### Formation energy and volume per atom of crystals of three elements

Let's look at 16 crystals of three elements. We use the unnamed code with PBEsol to calculate their formation energy and volume per atom, and the table sums them up.

```
crystal            formation energy (eV/atom)  volume per atom (Å³)
CaHgCl3 (R3c)                          -1.506                 27.64
LiMgSb (P4/nmm)                        -0.520                 21.12
Cd2SeS (P4/mmm)                        -0.503                 20.99
NiAuF6 (P3)                            -1.225                 12.96
TaBiO4 (P2/c)                          -2.274                 13.18
Ni4SiGe3 (P2_1/m)                      -0.421                 12.78
NiPd2Sn (P4/mmm)                       -0.401                 14.69
NiBiP (Pca2_1)                         -0.154                 17.79
Ge2SnC3 (Cc)                            0.526                 13.13
WSnO5 (Amm2)                           -1.828                 13.98
HfTiC2 (Pmmn)                          -0.917                 11.10
Al2Ru3Mo3 (R32)                        -0.168                 14.32
ZrTaC2 (P-6)                           -0.035                 13.14
BaPdO3 (P6_3/mmc)                      -1.541                 14.47
HoFe2Sn2 (I4/mmm)                      -0.125                 19.67
GeSb2S4 (I-4m2)                        -0.212                 22.43
```

Of all these crystals, TaBiO4 shows the lowest formation energy at -2.274 eV/atom, while Ge2SnC3 reaches 0.526 eV/atom, the highest formation energy here. Sorting by formation energy doesn't sort the crystals by volume per atom in any clear way. Group the 3 crystals that contain oxygen together, and their mean formation energy comes to -1.881 eV/atom. The rest come to -0.435 eV/atom.